**Results for crystals that contain zirconium: density, longitudinal speed of sound and volume per atom**

Calculations with PET-MAD-S 1.6 in UPET yield the density, longitudinal speed of sound and volume per atom of 8 crystals that contain zirconium, which the table collects.

| crystal | structure | density (g/cm³) | longitudinal speed of sound (km/s) | volume per atom (Å³) |
|---|---|---|---|---|
| ZrHf3Nb4N8 | P-6m2 | 10.36 | 6.788 | 11.12 |
| Zr3Mo3C2N4 | P3m1 | 7.72 | 7.724 | 11.51 |
| ZrZn3 | Fm-3m | 7.47 | 4.072 | 15.98 |
| Zr2RuB | P6_3/mmc | 7.37 | 5.478 | 16.58 |
| Zr5HfN8 | R-3m | 6.58 | 7.299 | 13.46 |
| Zr4TiC5 | C2/m | 6.23 | 8.257 | 12.60 |
| ZrTi4N5 | Immm | 5.79 | 8.733 | 10.12 |
| ZrSi4C5 | I-4 | 3.85 | 9.320 | 11.37 |

The highest longitudinal speed of sound in the table belongs to ZrSi4C5, the lowest longitudinal speed of sound to ZrZn3. In most cases, where the density is higher, the longitudinal speed of sound is lower.

The tendency does not hold for ZrHf3Nb4N8 and ZrZn3. Although ZrHf3Nb4N8 has a higher density (10.36 g/cm³, compared with 7.47 g/cm³), its longitudinal speed of sound is higher: 6.788 km/s against 4.072 km/s. The mean longitudinal speed of sound is 8.434 km/s for the 3 crystals that contain carbon and 6.474 km/s for the others.